The table lists the formation energy, density and net spin moment per atom of 6 crystals that contain tantalum. All values were calculated with PBEsol in VASP 6.6.1.

| crystal | structure | formation energy (eV/atom) | density (g/cm³) | net moment per atom (μB) |
|---|---|---|---|---|
| HfTi2TaO8 | Imm2 | -3.173 | 7.2 | 0.081 |
| TaRuO4 | P2_1/c | -1.898 | 9.5 | 0.100 |
| TaNb2AlCo8 | R3m | -0.252 | 10.0 | 0.002 |
| Ba2TaVO6 | P4/mmm | -2.945 | 7.7 | 0.174 |
| TiTa8AlC6 | P-6m2 | -0.590 | 13.0 | 0.028 |
| TaGaCu4O8 | I-4m2 | -1.277 | 6.6 | 0.272 |

There is a broad trend in the table. A larger net spin moment per atom tends to go with a lower density, though not in every case. TaRuO4 and HfTi2TaO8 go against this. Although TaRuO4 has the larger net spin moment per atom of the two (0.100 μB and 0.081 μB), its density of 9.5 g/cm³ is higher than the 7.2 g/cm³ of HfTi2TaO8. Among these crystals, TiTa8AlC6 has the highest density (13.0 g/cm³) and TaGaCu4O8 the lowest density (6.6 g/cm³). These are calculated crystals, and the calculations do not show that all of them can be made. Some have never existed outside of paper.